# Calculated longitudinal speed of sound, transverse speed of sound and shear modulus of crystals of 5 elements

The table below lists the longitudinal speed of sound, transverse speed of sound and shear modulus of 13 crystals of 5 elements, as calculated with PET-OMat-S in UPET 0.3.1. Unlike the other columns, the mean atomic mass is obtained from the formula alone and was not calculated.

```
crystal               longitudinal speed of sound (km/s)  transverse speed of sound (km/s)  mean atomic mass (u)  shear modulus (GPa)
ZnAg2HgAs2S6 (P1)                                   3.23                             1.761                  68.7                15.53
Cd3HgTeSeS2 (Amm2)                                  3.31                             1.552                 101.1                13.60
NaAgBi2P4Se12 (P1)                                  2.32                             1.223                  81.0                 7.14
MnCoNi2Pd2Pt2 (Pmmm)                                4.62                             2.500                 104.3                79.36
Li2AlInSeS3 (P1)                                    4.60                             2.517                  41.4                19.31
Co3Mo3Si2GeSn (Pm)                                  5.42                             2.369                  71.2                44.94
TiNbAl3RhRu4 (Amm2)                                 6.34                             3.471                  72.9               101.35
LiFe3Co3Si2Ge2 (R3m)                                6.11                             3.304                  50.2                75.51
Al3Ga3Bi2SbAs3 (Cm)                                 4.07                             2.343                  87.9                28.89
Li8V2SbAsO12 (C2)                                   6.28                             3.476                  22.8                48.66
Zn3Si2GeC3S3 (P31m)                                 7.06                             4.122                  38.1                73.23
In12Bi2SbAs3P6 (P1)                                 3.77                             2.073                  97.0                22.97
ZnAgAuGeTe4 (P2)                                    3.19                             1.592                 119.2                16.07
```

A tendency can be seen in the table: where the transverse speed of sound is higher, the longitudinal speed of sound is usually higher too. Exceptions do occur. For Li2AlInSeS3, a transverse speed of sound of 2.517 km/s is found together with a longitudinal speed of sound of 4.60 km/s, and for Co3Mo3Si2GeSn, a transverse speed of sound of 2.369 km/s together with a longitudinal speed of sound of 5.42 km/s. Thus Li2AlInSeS3 has the higher transverse speed of sound, but its longitudinal speed of sound is lower. If the crystals that contain silver are taken separately, 3 in number, their mean longitudinal speed of sound is found to be 2.91 km/s, compared with 5.16 km/s for the remainder.